Elemental crystals compared by density and mean nearest-neighbour distance

For 9 elemental crystals, we calculated the density and mean nearest-neighbour distance with RPBE in GPAW, and the results are listed in the table.

| crystal | structure | density (g/cm³) | mean nearest-neighbour distance (Å) |
|---|---|---|---|
| Ta | bcc | 16.1 | 2.89 |
| Ru | bcc | 11.6 | 2.66 |
| Sn | diamond | 5.2 | 2.91 |
| Ge | P6_3/mmc | 4.9 | 2.51 |
| Ge | diamond | 4.9 | 2.52 |
| C | P6_3/mmc | 3.4 | 1.55 |
| Si | I4_1/amd | 3.0 | 2.50 |
| Si | P4_32_12 | 2.5 | 2.39 |
| Si | Cmcm | 2.1 | 2.37 |

- The mean nearest-neighbour distance runs from 1.55 Å for C up to 2.91 Å for Sn.
- In most cases, going to a crystal with a higher density also brings a larger mean nearest-neighbour distance.
- A counterexample is C, which has a higher density than Si (P4_32_12) (3.4 g/cm³ against 2.5 g/cm³) and still a mean nearest-neighbour distance that is smaller (1.55 Å against 2.39 Å).